UPET calculations at the PET-OMat-S level gave the density, formation energy and volume per atom of the 15 crystals that contain sulfur listed here.

```
crystal	structure	density (g/cm³)	formation energy (eV/atom)	volume per atom (Å³)
Na5LiS3	Imm2	1.80	-1.1004	22.352
LiS	P-62m	1.93	-0.9227	16.789
V2S5	I4/mmm	2.10	-0.3222	29.634
LiGaSeS	Pmn2_1	3.49	-0.8649	22.343
NbVS4	Cmmm	3.90	-0.7948	19.323
Zn3Cd2TeS4	Imm2	4.64	-0.6509	24.202
ZrS	wurtzite	4.71	-1.1045	21.724
BaPdS3	P6_3/mmc	4.75	-0.9051	23.750
Cd3Pb2SeS4	Imm2	5.20	-0.5176	30.598
Mn2SeS	C2/m	5.22	-0.4340	17.560
NbS	WC type	6.55	-0.8923	15.841
CdHg5S6	P31m	6.73	-0.2096	26.872
RuTeS	Cm	7.03	-0.2339	20.531
CoPd3Te2S2	P3m1	7.90	-0.1908	18.335
ZrHfS	Imm2	8.39	-1.0533	19.914
```

Knowing the density of a crystal in this table says little about its volume per atom. The density follows from the mean atomic mass over the volume per atom, times 1.6605 to convert from u/Å³ to g/cm³. Averaged over the 3 crystals that contain cadmium, the volume per atom is 27.224 Å³. The remaining crystals average 20.675 Å³.